This file holds densities of states near the Fermi level for 13 crystals that contain molybdenum. The values come from LDA calculations run in GPAW. Before these calculations, all structures had been relaxed with PBE+D3(BJ). The mean atomic mass is not a calculated result. It follows from the formula.

```
crystal     structure  mean atomic mass (u)  DOS within 0.2 eV of the Fermi level (states/eV per atom)
TiMoSe2S2          Pm                    61                                                      0.616
ReMoS4             Cm                    68                                                      0.437
ReMoTe4            Cm                   132                                                      0.443
NbMoBr2N2       P-6m2                    63                                                      0.882
NbMoSe4         P-6m2                    84                                                      0.471
ReMoSe4            Cm                   100                                                      0.411
LiMo3S6         P-3m1                    49                                                      0.561
WMoP2Cl2        P-6m2                    69                                                      0.675
PtMoS4          P-6m2                    70                                                      0.537
MoSnSe4         P-6m2                    88                                                      0.320
ReMoP2Cl2          Cm                    69                                                      0.481
MoSnTe2Se2       P3m1                   105                                                      0.330
WMoN2Cl2        P-6m2                    63                                                      0.705
```

Among these crystals, the density of states near the Fermi level of NbMoBr2N2 is highest, at 0.882 states/eV per atom. The density of states near the Fermi level of MoSnSe4 is lowest, at 0.320 states/eV per atom. Crystals with a higher mean atomic mass mostly have a lower density of states near the Fermi level. There are exceptions. Compare ReMoTe4 and MoSnSe4. ReMoTe4 has the higher mean atomic mass, 132 u against 88 u. But its density of states near the Fermi level is higher, 0.443 states/eV per atom against 0.320 states/eV per atom. A similar mean atomic mass does not mean a similar density of states near the Fermi level. ReMoS4 and WMoP2Cl2 have 68 u and 69 u, but 0.437 states/eV per atom and 0.675 states/eV per atom.